We take 13 crystals of four elements and compare their effective hole mass, mean nearest-neighbour distance and minimum direct gap, calculated with SCAN using VASP. The mean atomic mass is not a calculated result. It follows directly from the formula. One limit of these calculations is that they do not show whether the crystals can be made. Some of them are purely on paper.

<table>
<tr><th>crystal</th><th>structure</th><th>hole mass (mₑ)</th><th>mean nearest-neighbour distance (Å)</th><th>minimum direct gap (eV)</th><th>mean atomic mass (u)</th></tr>
<tr><td>AlBAsN</td><td>R3m</td><td>0.31</td><td>1.793</td><td>1.08</td><td>31.68</td></tr>
<tr><td>LuScAl2O6</td><td>P2_1/c</td><td>1.25</td><td>1.840</td><td>3.67</td><td>36.99</td></tr>
<tr><td>NbGeAsO6</td><td>P312</td><td>0.58</td><td>1.923</td><td>1.15</td><td>37.38</td></tr>
<tr><td>MgTiAl2O6</td><td>P4/mmm</td><td>0.70</td><td>1.931</td><td>1.07</td><td>22.21</td></tr>
<tr><td>Y3Al3Ga2N8</td><td>Pm</td><td>1.49</td><td>1.959</td><td>2.30</td><td>37.45</td></tr>
<tr><td>SrZrAl2O6</td><td>P4/mmm</td><td>0.81</td><td>1.977</td><td>2.74</td><td>32.88</td></tr>
<tr><td>Ca2TaBiO6</td><td>C2/m</td><td>0.56</td><td>2.089</td><td>2.79</td><td>56.61</td></tr>
<tr><td>La2YAlO6</td><td>P3m1</td><td>3.66</td><td>2.189</td><td>3.38</td><td>48.97</td></tr>
<tr><td>LaTaSn2O6</td><td>Fm-3m</td><td>0.47</td><td>2.219</td><td>1.51</td><td>65.33</td></tr>
<tr><td>La2YScO6</td><td>P3m1</td><td>2.85</td><td>2.257</td><td>4.10</td><td>50.77</td></tr>
<tr><td>ZnBeSn2As4</td><td>I-42m</td><td>0.09</td><td>2.384</td><td>0.41</td><td>76.44</td></tr>
<tr><td>Cd4TeSe2S</td><td>Pm</td><td>0.24</td><td>2.617</td><td>0.61</td><td>95.91</td></tr>
<tr><td>Ag2PtI3Br</td><td>Amm2</td><td>0.99</td><td>2.675</td><td>0.80</td><td>124.49</td></tr>
</table>

Ag2PtI3Br has the largest mean nearest-neighbour distance in the table, 2.675 Å, while AlBAsN has the smallest, 1.793 Å. Crystals with a larger mean nearest-neighbour distance tend to have a higher mean atomic mass as well, though not in every case. The trend fails for MgTiAl2O6 and LuScAl2O6. MgTiAl2O6 leads in mean nearest-neighbour distance, 1.931 Å to 1.840 Å, and yet its mean atomic mass of 22.21 u is lower than the 36.99 u of LuScAl2O6.